Listed below are 13 crystals of space group P-3m1 that contain fluorine together with their band gaps, as calculated with PBE in FLEUR MaX-R8.1. These calculations start from structures previously relaxed with PBEsol. The mean atomic mass is not a result of the calculations. It follows directly from the chemical formula.

| crystal | mean atomic mass (u) | band gap (eV) |
|---|---|---|
| Cs2NaF3 | 57.6 | 5.6 |
| TiTl2F6 | 63.4 | 3.8 |
| Li2AgHF2 | 26.8 | 0.0 |
| Cu2AgF3 | 48.7 | 0.0 |
| Ca2PbF6 | 44.6 | 4.8 |
| Cs2ZrF6 | 52.3 | 7.2 |
| Cs2TiF6 | 47.5 | 5.0 |
| YF3 | 36.5 | 7.8 |
| K9Te3HF2 | 51.6 | 2.9 |
| SrPb2F6 | 68.4 | 4.8 |
| Li2CuAgF4 | 32.7 | 0.0 |
| AgHg2F3 | 94.3 | 0.0 |
| K2AgF3 | 40.5 | 2.1 |

Cs2ZrF6 and K9Te3HF2 have almost equal mean atomic mass, 52.3 u and 51.6 u, yet their band gap is quite different: 7.2 eV for the first and 2.9 eV for the second. In this table, the mean atomic mass and the band gap show no clear relation to each other. The 5 crystals that contain silver have a mean band gap of 0.4 eV, the others one of 5.2 eV.